Computed values of volume per atom, minimum direct gap and density for crystals that contain phosphorus

Calculations with PBE in SIESTA were carried out for 11 crystals that contain phosphorus. The table gives the resulting volume per atom, minimum direct gap and density. Unlike the other columns, the mean atomic mass is not obtained from the calculations but from the composition.

| crystal | volume per atom (Å³) | minimum direct gap (eV) | mean atomic mass (u) | density (g/cm³) |
|---|---|---|---|---|
| Na4P3Br3 (Imm2) | 37.70 | 1.49 | 42.46 | 1.87 |
| Rb2P3 (Fmmm) | 33.03 | 0.70 | 52.77 | 2.65 |
| LuGaAsP (Pmm2) | 26.77 | 0.67 | 87.65 | 5.44 |
| GaIn2P3 (P3m1) | 24.94 | 0.43 | 65.38 | 4.35 |
| CdP2 (I4_122) | 23.10 | 1.55 | 58.12 | 4.18 |
| Al4AsP3 (P-43m) | 21.73 | 1.28 | 34.47 | 2.63 |
| PtP2 (Pa-3) | 15.99 | 1.46 | 85.68 | 8.90 |
| P2O3 (Pccn) | 15.31 | 2.31 | 21.99 | 2.39 |
| CdAgPO4 (Cmcm) | 13.00 | 1.62 | 45.04 | 5.75 |
| LaPO4 (Cmcm) | 12.07 | 4.01 | 38.98 | 5.36 |
| ScPO4 (I4_1/amd) | 10.83 | 4.64 | 23.32 | 3.58 |

Of the crystals in the table, ScPO4 has the largest minimum direct gap (4.64 eV) and GaIn2P3 the smallest (0.43 eV). On the whole, the volume per atom is smaller where the minimum direct gap is larger, though the tendency is not strict. The tendency does not hold for Na4P3Br3 and GaIn2P3. Although the minimum direct gap of Na4P3Br3 is larger (1.49 eV, compared with 0.43 eV), its volume per atom of 37.70 Å³ is larger than the 24.94 Å³ of GaIn2P3. The mean minimum direct gap is 3.15 eV among the 4 crystals that contain oxygen and 1.08 eV among those that do not.